A table of maximum gap near the Fermi level and maximum atomic spin moment for point defects in crystals that contain oxygen

Here we summarize PBE calculations in VASP 6.6.1 of the maximum gap near the Fermi level and maximum atomic spin moment for 12 point defects in crystals that contain oxygen.

```json
[
  {"crystal": "SrHfO3", "crystal structure": "I4/mcm", "defect": "V-doped, cell of 40 atoms", "max. gap near the Fermi level (eV)": 1.977, "max. spin moment of an atom (μB)": 0.9},
  {"crystal": "Ta3VO10", "crystal structure": "Pm", "defect": "5% N", "max. gap near the Fermi level (eV)": 0.420, "max. spin moment of an atom (μB)": 0.5},
  {"crystal": "SrWO4", "crystal structure": "I4_1/a", "defect": "W vacancy, cell of 23 atoms", "max. gap near the Fermi level (eV)": 1.504, "max. spin moment of an atom (μB)": 1.3},
  {"crystal": "ScAl3O6", "crystal structure": "R3", "defect": "Al vacancy (site 2 of 3), cell of 39 atoms", "max. gap near the Fermi level (eV)": 4.864, "max. spin moment of an atom (μB)": 0.3},
  {"crystal": "LaScSi2O7", "crystal structure": "C2", "defect": "4.76% N", "max. gap near the Fermi level (eV)": 2.811, "max. spin moment of an atom (μB)": 0.5},
  {"crystal": "MgZn2CdO4", "crystal structure": "R3m", "defect": "6.25% N, +0.75% biaxial strain in the (0001) plane", "max. gap near the Fermi level (eV)": 0.295, "max. spin moment of an atom (μB)": 0.3},
  {"crystal": "PbTiO3", "crystal structure": "Cmm2", "defect": "N-doped, −2.4% biaxial strain in the (110) plane, cell of 40 atoms", "max. gap near the Fermi level (eV)": 1.226, "max. spin moment of an atom (μB)": 0.4},
  {"crystal": "SiGe2PbO8", "crystal structure": "C2", "defect": "6.25% N", "max. gap near the Fermi level (eV)": 1.847, "max. spin moment of an atom (μB)": 0.6},
  {"crystal": "MgZn3O4", "crystal structure": "Pm-3m", "defect": "F interstitial, cell of 33 atoms", "max. gap near the Fermi level (eV)": 0.806, "max. spin moment of an atom (μB)": 0.4},
  {"crystal": "CrInH2O4", "crystal structure": "Pm", "defect": "Cr-on-In antisite, cell of 32 atoms", "max. gap near the Fermi level (eV)": 1.099, "max. spin moment of an atom (μB)": 2.9},
  {"crystal": "SiO2", "crystal structure": "P1", "defect": "B-doped, cell of 48 atoms", "max. gap near the Fermi level (eV)": 5.221, "max. spin moment of an atom (μB)": 0.3},
  {"crystal": "MgZnO2", "crystal structure": "Pmmn", "defect": "12.5% Na", "max. gap near the Fermi level (eV)": 1.944, "max. spin moment of an atom (μB)": 0.1}
]
```

The maximum atomic spin moment and the maximum gap near the Fermi level do not show any clear connection across these crystals. The 3 crystals that contain silicon have a mean maximum gap near the Fermi level of 3.293 eV, and the others one of 1.571 eV.